### Calculated volume per atom and band gap for crystals that contain indium

The table lists the volume per atom and band gap of 11 crystals that contain indium, calculated with r2SCAN+D3(BJ) in GPAW. The mean atomic mass comes from the chemical formula, not from the calculations.

```
crystal	structure	volume per atom (Å³)	band gap (eV)	mean atomic mass (u)
InTe	R3m	35.5	0.747	121
GaIn3Sb4	Amm2	32.8	0.000	113
TaInSe4	P-6m2	23.6	0.000	102
AlGa2In5Te3Se5	Pm	30.0	0.790	95
In2SeS	P-6m2	27.8	0.980	85
In2AsP	P-4m2	26.6	0.603	84
AlIn2As3	P3m1	26.1	0.786	80
In3AsP2	Imm2	26.2	0.754	80
GaInS2	P3m1	23.8	1.475	62
AlGaIn2N4	Pm	13.1	1.077	48
AlInO3	R3m	11.7	1.132	38
```

Of all entries, InTe reaches the largest volume per atom (35.5 Å³) and AlInO3 the smallest (11.7 Å³). In most pairs, the crystal with the larger volume per atom also has the higher mean atomic mass. Compare In2AsP with TaInSe4: the volume per atom is 26.6 Å³ against 23.6 Å³, while the mean atomic mass is 84 u against 102 u, so In2AsP has the lower mean atomic mass despite the larger volume per atom. The volume per atom barely differs between TaInSe4 (23.6 Å³) and GaInS2 (23.8 Å³), while the mean atomic mass does: 102 u against 62 u. For the rest of the table the mean volume per atom is 28.0 Å³, compared with 20.2 Å³ for the 4 crystals that contain aluminium.